Crystals of three elements, calculated densities of states near the Fermi level

Listed below are 7 crystals of three elements with their densities of states near the Fermi level, as computed with MS2 in VASP 6.6.1. These calculations used structures relaxed in advance with r2SCAN. The mean atomic mass is determined by the formula and requires no calculation.

\begin{tabular}{lrrr}
\hline
crystal & structure & DOS within 0.2 eV of the Fermi level (states/eV per atom) & mean atomic mass (u) \\
\hline
Ni2AuSn & F-43m & 0.61 & 108 \\
Cd3PbS4 & Pm-3m & 0.12 & 84 \\
BaCu2As2 & I4/mmm & 0.47 & 83 \\
HfTiN2 & Pmmn & 0.35 & 64 \\
TiCoGe & P-62m & 0.53 & 60 \\
Sc2InP3 & P-6m2 & 0.17 & 50 \\
TiNbSi4 & Amm2 & 0.40 & 42 \\
\hline
\end{tabular}

No clear relation between the density of states near the Fermi level and the mean atomic mass is apparent in the table. The density of states near the Fermi level ranges from 0.12 states/eV per atom for Cd3PbS4 to 0.61 states/eV per atom for Ni2AuSn.